The mean nearest-neighbour distance and density in this table were calculated for 18 crystals that contain gallium with PBEsol. The calculations were run in Quantum ESPRESSO. The mean atomic mass is not a result of the calculations but follows directly from the formula.

| crystal | mean nearest-neighbour distance (Å) | mean atomic mass (u) | density (g/cm³) |
|---|---|---|---|
| AlGa5Sb6 (P3m1) | 2.643 | 92 | 5.36 |
| GaInSe3 (R32) | 2.610 | 84 | 6.01 |
| GaAu (Pnma) | 2.597 | 133 | 12.78 |
| Ga2BiAs (P-4m2) | 2.557 | 106 | 6.51 |
| AlGa2InSe6 (R3) | 2.543 | 76 | 5.70 |
| La2GaInNi8 (P-6m2) | 2.499 | 78 | 8.56 |
| Al5GaAs6 (Pmm2) | 2.458 | 55 | 3.96 |
| GaAlAs2 (P3m1) | 2.453 | 62 | 4.49 |
| Al3GaSbAs2P (Pm) | 2.441 | 57 | 3.99 |
| ScAlGaInS6 (R3) | 2.432 | 45 | 3.85 |
| AlGa3As3P (R3m) | 2.413 | 61 | 4.63 |
| GaCu2BTe4 (I-4) | 2.400 | 90 | 6.21 |
| Nb2GaC (P6_3/mmc) | 2.328 | 67 | 7.85 |
| ScGaCdC2 (P-4m2) | 2.313 | 50 | 5.48 |
| GaInCu2S4 (I-4) | 2.300 | 55 | 4.70 |
| Sc2GaN3 (P4/mmm) | 2.170 | 34 | 5.23 |
| Cr3GaN (Pm-3m) | 2.045 | 48 | 7.39 |
| ScAl6GaN8 (F-43m) | 1.913 | 24 | 3.65 |

The mean nearest-neighbour distance is largest for AlGa5Sb6 and smallest for ScAl6GaN8, with values of 2.643 Å and 1.913 Å. Where the mean nearest-neighbour distance is larger, the mean atomic mass is mostly higher as well. Al5GaAs6 goes against this trend. Its mean nearest-neighbour distance is larger than that of GaCu2BTe4, 2.458 Å against 2.400 Å. Yet its mean atomic mass is lower, 55 u against 90 u.